The table lists the work function, mean nearest-neighbour distance and surface energy of 10 films with (001) faces that contain iridium, as calculated with PBEsol in VASP 6.6.1.

| crystal | crystal structure | film | work function (eV) | mean nearest-neighbour distance (Å) | surface energy (J/m²) |
|---|---|---|---|---|---|
| IrMo(001) | Pmma | 19.2 Å | 5.096 | 2.6906 | 2.793 |
| Ir(001) | fcc | 3.8 Å | 5.835 | 2.5804 | 3.268 |
| Al3Rh2Ir(001) | C2/m | 6.3 Å | 4.973 | 2.5430 | 2.146 |
| CoIr(001) | C2/m | 17.3 Å | 5.247 | 2.5034 | 3.364 |
| NbIrSi(001) | Pnma | 7.3 Å | 4.531 | 2.4645 | 3.060 |
| IrGe(001) | Pnma | 6.3 Å | 4.826 | 2.4487 | 1.693 |
| IrSi(001) | Pnma | 12.5 Å | 4.866 | 2.3942 | 2.501 |
| CoIrSiGe(001) | P2_1 | 4.7 Å | 4.728 | 2.3691 | 1.447 |
| CoIrSi2(001) | P2_1 | 9.2 Å | 4.725 | 2.3392 | 1.825 |
| IrWO4(001) | P2_1/c | 10.4 Å | 5.207 | 1.8947 | 0.980 |

For CoIr(001) a surface energy of 3.364 J/m² was obtained, the highest in the set, and for IrWO4(001) one of 0.980 J/m², the lowest. Crystals with a higher surface energy tend to have a larger mean nearest-neighbour distance as well. This tendency is not followed by CoIr(001) and IrMo(001). Although CoIr(001) has the higher surface energy (3.364 J/m², compared with 2.793 J/m² for IrMo(001)), its mean nearest-neighbour distance of 2.5034 Å is smaller than the 2.6906 Å of IrMo(001).